## Boron vacancies in crystals that contain boron: calculated defect formation energy and maximum shift of a host atom

The table below lists the defect formation energy and maximum shift of a host atom of 12 boron vacancies in crystals that contain boron, calculated with MACE-MPA-0 in MACE 0.3.16.

| crystal | crystal structure | defect | defect formation energy (eV) | max. shift of a host atom (Å) |
|---|---|---|---|---|
| Al2B3N5 | R3m | B vacancy (site 3 of 3), cell of 39 atoms | 5.1 | 0.19 |
| NbReB4 | P-6m2 | B vacancy (site 1 of 6), cell of 47 atoms | 2.1 | 0.11 |
| LaPbB12 | P4/mmm | B vacancy (site 1 of 3), cell of 27 atoms | 2.6 | 0.10 |
| YB6 | Pm-3m | B vacancy, cell of 27 atoms | 1.9 | 0.10 |
| TaVBe2B2 | P-6m2 | B vacancy, cell of 23 atoms | 2.7 | 0.10 |
| RhB | NiAs type | B vacancy, cell of 31 atoms | 1.1 | 0.09 |
| CrFeB4 | P-6m2 | B vacancy (site 1 of 2), cell of 23 atoms | 2.0 | 0.09 |
| MnB2 | P6/mmm | B vacancy, cell of 23 atoms | 0.1 | 0.08 |
| FeNiB2 | Pmn2_1 | B vacancy (next to 2 B, 3 Fe and 4 Ni), cell of 31 atoms | 0.5 | 0.07 |
| HfB2 | P6/mmm | B vacancy, cell of 23 atoms | 1.1 | 0.06 |
| Fe2B | I4/mcm | B vacancy, cell of 23 atoms | 1.7 | 0.04 |
| CoNiB | Fmmm | B vacancy, −2.4% biaxial strain in the (100) plane, cell of 23 atoms | 1.2 | 0.03 |

Of all entries, the B vacancy in Al2B3N5 has the largest maximum shift of a host atom at 0.19 Å, while the B vacancy in CoNiB has the smallest at 0.03 Å. Maximum shift of a host atom and defect formation energy tend to rise together here, with some exceptions. Compare the B vacancy in MnB2 with the B vacancy in CoNiB. The maximum shift of a host atom of the B vacancy in MnB2 is larger (0.08 Å against 0.03 Å), yet its defect formation energy (0.1 eV) is lower than that of the B vacancy in CoNiB (1.2 eV). The defects are neutral, and their energies are for atoms exchanged with the pure elements.